Maximum zone-centre phonon frequency without LO shift, bulk modulus and mean nearest-neighbour distance of crystals of space group Imm2: Calculated Values

For 11 crystals of space group Imm2, the maximum zone-centre phonon frequency without LO shift, bulk modulus and mean nearest-neighbour distance were calculated with PBEsol using the unnamed plane-wave code, and the table gives the results.

| crystal | max. phonon at Γ, no LO shift (cm⁻¹) | bulk modulus (GPa) | mean nearest-neighbour distance (Å) |
|---|---|---|---|
| Cd2HgSeS2 | 280.16 | 58 | 2.55 |
| In5As4P | 307.47 | 58 | 2.60 |
| MgHg2S3 | 344.06 | 59 | 2.48 |
| MgBe4Se4S | 593.24 | 74 | 2.23 |
| Si5Ge4C | 724.01 | 93 | 2.20 |
| SnPb2C3 | 602.82 | 108 | 2.21 |
| Mg2Zn2CdO5 | 588.14 | 126 | 2.00 |
| TaNbSb2 | 238.38 | 143 | 2.77 |
| GaIn2N3 | 615.30 | 150 | 2.02 |
| Nb2AsP | 377.30 | 190 | 2.54 |
| TiMo3N2 | 647.03 | 287 | 2.07 |

Where the maximum zone-centre phonon frequency without LO shift is higher, the mean nearest-neighbour distance is usually smaller. Compare Si5Ge4C with Mg2Zn2CdO5: the maximum zone-centre phonon frequency without LO shift is 724.01 cm⁻¹ against 588.14 cm⁻¹, while the mean nearest-neighbour distance is 2.20 Å against 2.00 Å, so Si5Ge4C has the larger mean nearest-neighbour distance despite the higher maximum zone-centre phonon frequency without LO shift.